### On the formation energy and band gap of crystals of three elements

The table lists the formation energy and band gap of 14 crystals of three elements, calculated with PBEsol+D3 in GPAW 26.7.0.

| crystal | structure | formation energy (eV/atom) | band gap (eV) |
|---|---|---|---|
| AlIn3O6 | R3 | -2.02 | 1.83 |
| CsCdCl3 | cubic perovskite | -1.67 | 1.67 |
| MgZn2Se3 | P3m1 | -0.82 | 1.55 |
| Ga2CdS4 | spinel | -0.74 | 1.53 |
| MgHF | P4/nmm | -1.80 | 1.19 |
| CuSbCl4 | P2/m | -0.74 | 0.90 |
| CuSbI4 | P2/m | -0.50 | 0.47 |
| GeSn2C | Pmm2 | 0.60 | 0.00 |
| In2BiAs | P-4m2 | -0.03 | 0.00 |
| AlSbAs2 | P-4m2 | 0.10 | 0.00 |
| KCuP | P6_3/mmc | -0.22 | 0.00 |
| In2BiSb | P-4m2 | -0.01 | 0.00 |
| SrAl2Bi2 | P6_3/mmc | -0.28 | 0.00 |
| GaInTe2 | P-3m1 | -0.28 | 0.00 |

As a tendency, crystals with a higher formation energy showed a smaller band gap. MgZn2Se3 and MgHF went against this. MgZn2Se3 had the higher formation energy, -0.82 eV/atom against -1.80 eV/atom, but its band gap, 1.55 eV, was larger than the 1.19 eV of MgHF. For formation energy, the extremes were GeSn2C at 0.60 eV/atom and AlIn3O6 at -2.02 eV/atom.